# The band gaps of crystals with the zinc-blende structure from calculation

For 12 crystals with the zinc-blende structure, the table gives the band gaps as calculated with WC+SOC in Elk 10.4.9. All crystal structures were relaxed beforehand with PBEsol. Mean atomic masses are obtained from the formulas alone and are not results of the calculations.

| crystal | mean atomic mass (u) | band gap (eV) |
|---|---|---|
| CdTe | 120.00 | 0.3 |
| InP | 72.90 | 0.5 |
| BeTe | 68.31 | 1.5 |
| ZnTe | 96.49 | 0.9 |
| KBr | 59.50 | 4.4 |
| GaP | 50.35 | 1.4 |
| MgTe | 75.95 | 2.1 |
| GaAs | 72.32 | 0.2 |
| GaN | 41.87 | 1.7 |
| RhTe | 115.25 | 0.0 |
| InAs | 94.87 | 0.0 |
| InSb | 118.29 | 0.0 |

Crystals with a higher mean atomic mass tend to have a smaller band gap. One exception is CdTe, whose mean atomic mass (120.00 u) is higher than that of InAs (94.87 u) while its band gap (0.3 eV) is larger than that of InAs (0.0 eV). Likewise, ZnTe has a higher mean atomic mass than GaAs (96.49 u vs. 72.32 u) but a larger band gap (0.9 eV vs. 0.2 eV). Averaged over the 3 crystals that contain indium, the band gap is 0.2 eV. The remaining crystals average 1.4 eV.